With PET-OMat-S in UPET 0.3.1, the transverse speed of sound and density were calculated for 17 crystals of space group P4/mmm, and the table collects the results. No calculation is needed for the mean atomic mass, which follows from the formula.

<table>
<tr><th>crystal</th><th>transverse speed of sound (km/s)</th><th>density (g/cm³)</th><th>mean atomic mass (u)</th></tr>
<tr><td>Cu2AuSn</td><td>1.3</td><td>11.37</td><td>110.69</td></tr>
<tr><td>Sn3PbSe3S</td><td>1.9</td><td>6.23</td><td>104.04</td></tr>
<tr><td>K2TiMoO6</td><td>5.0</td><td>4.26</td><td>31.80</td></tr>
<tr><td>MoTeO6</td><td>5.3</td><td>4.77</td><td>39.94</td></tr>
<tr><td>Al5CuWMo</td><td>3.9</td><td>6.72</td><td>59.78</td></tr>
<tr><td>HgPbTe2</td><td>1.4</td><td>8.46</td><td>165.75</td></tr>
<tr><td>V2FeRu</td><td>3.1</td><td>8.38</td><td>64.70</td></tr>
<tr><td>Mn2PdRh</td><td>2.7</td><td>9.03</td><td>79.80</td></tr>
<tr><td>NbMo2</td><td>2.9</td><td>9.53</td><td>94.94</td></tr>
<tr><td>HgPt</td><td>1.4</td><td>18.09</td><td>197.84</td></tr>
<tr><td>TaVC2</td><td>4.3</td><td>10.32</td><td>63.98</td></tr>
<tr><td>NaVSO2</td><td>4.7</td><td>3.34</td><td>27.60</td></tr>
<tr><td>ZrTaC2</td><td>4.3</td><td>10.22</td><td>74.05</td></tr>
<tr><td>Sn3PbSe2S2</td><td>2.0</td><td>6.03</td><td>98.17</td></tr>
<tr><td>Cr5AlSi4</td><td>2.5</td><td>5.32</td><td>39.93</td></tr>
<tr><td>BaHfTi2O6</td><td>2.0</td><td>6.91</td><td>50.75</td></tr>
<tr><td>Li2MgBi</td><td>2.2</td><td>4.84</td><td>61.79</td></tr>
</table>

In the table, the highest transverse speed of sound belongs to MoTeO6 (5.3 km/s) and the lowest transverse speed of sound to Cu2AuSn (1.3 km/s). As a tendency, crystals whose mean atomic mass is higher have a lower transverse speed of sound. An exception is ZrTaC2: its mean atomic mass is higher than that of Cr5AlSi4 (74.05 u against 39.93 u), yet its transverse speed of sound is higher (4.3 km/s against 2.5 km/s). The mean atomic mass hardly separates MoTeO6 from Cr5AlSi4, at 39.94 u and 39.93 u, while the transverse speed of sound does, at 5.3 km/s and 2.5 km/s. The mean transverse speed of sound is 4.3 km/s for the 4 crystals that contain molybdenum and 2.6 km/s for all others.